This table collects mean nearest-neighbour distance and band gap for 12 single layers that contain oxygen, each calculated with PBEsol in the unnamed code.

\begin{tabular}{lrr}
\hline
crystal & mean nearest-neighbour distance (Å) & band gap (eV) \\
\hline
Bi3SbBr4O4 & 2.545 & 1.76 \\
BiSb3Br4O4 & 2.518 & 1.72 \\
CrIO & 2.195 & 0.18 \\
Nb4S3O5 & 2.140 & 0.00 \\
CrBrO & 2.126 & 0.48 \\
TiClO & 2.124 & 0.00 \\
Mo4S3O5 & 2.103 & 1.11 \\
CrClO & 2.079 & 0.64 \\
MgCdSn2O4 & 2.070 & 1.91 \\
Mg3CdSn4O8 & 2.050 & 1.95 \\
CoNiO4 & 1.854 & 0.00 \\
ReWO6 & 1.799 & 0.00 \\
\hline
\end{tabular}

Sorting the table by mean nearest-neighbour distance leaves the band gap without any clear pattern. TiClO and Mo4S3O5 match closely in mean nearest-neighbour distance (2.124 Å, 2.103 Å) and still differ clearly in band gap (0.00 eV, 1.11 eV).